### The mean nearest-neighbour distance and effective hole mass of crystals that contain magnesium

For 7 crystals that contain magnesium we have calculated the mean nearest-neighbour distance and effective hole mass with optB88-vdW, using VASP, and the results are collected in the following table. The mean atomic mass needs no calculation of this kind, since the formula determines it.

```json
[
  {"crystal": "MgS", "structure": "rock salt", "mean nearest-neighbour distance (Å)": 2.60, "hole mass (mₑ)": 0.513, "mean atomic mass (u)": 28.18},
  {"crystal": "MgTiO3", "structure": "R3c", "mean nearest-neighbour distance (Å)": 1.90, "hole mass (mₑ)": 1.957, "mean atomic mass (u)": 24.03},
  {"crystal": "MgCu2SiSe2S2", "structure": "Fmm2", "mean nearest-neighbour distance (Å)": 2.28, "hole mass (mₑ)": 0.487, "mean atomic mass (u)": 50.19},
  {"crystal": "Mg4TeSe3", "structure": "P-43m", "mean nearest-neighbour distance (Å)": 2.62, "hole mass (mₑ)": 0.486, "mean atomic mass (u)": 57.72},
  {"crystal": "MgSb2O6", "structure": "C2/m", "mean nearest-neighbour distance (Å)": 1.96, "hole mass (mₑ)": 3.320, "mean atomic mass (u)": 40.42},
  {"crystal": "MgP2O6", "structure": "C2/m", "mean nearest-neighbour distance (Å)": 1.59, "hole mass (mₑ)": 2.102, "mean atomic mass (u)": 20.25},
  {"crystal": "MgSiAsP", "structure": "I2_12_12_1", "mean nearest-neighbour distance (Å)": 2.38, "hole mass (mₑ)": 0.285, "mean atomic mass (u)": 39.57}
]
```

The largest effective hole mass in the table belongs to MgSb2O6 (3.320 mₑ), the smallest to MgSiAsP (0.285 mₑ). Crystals with a larger mean nearest-neighbour distance tend to have a smaller effective hole mass, though the rule is not without exceptions. MgS is an exception: its mean nearest-neighbour distance is larger than that of MgCu2SiSe2S2 (2.60 Å against 2.28 Å), yet its effective hole mass is larger, 0.513 mₑ against 0.487 mₑ. The 3 crystals that contain oxygen have a mean effective hole mass of 2.460 mₑ, the others one of 0.443 mₑ.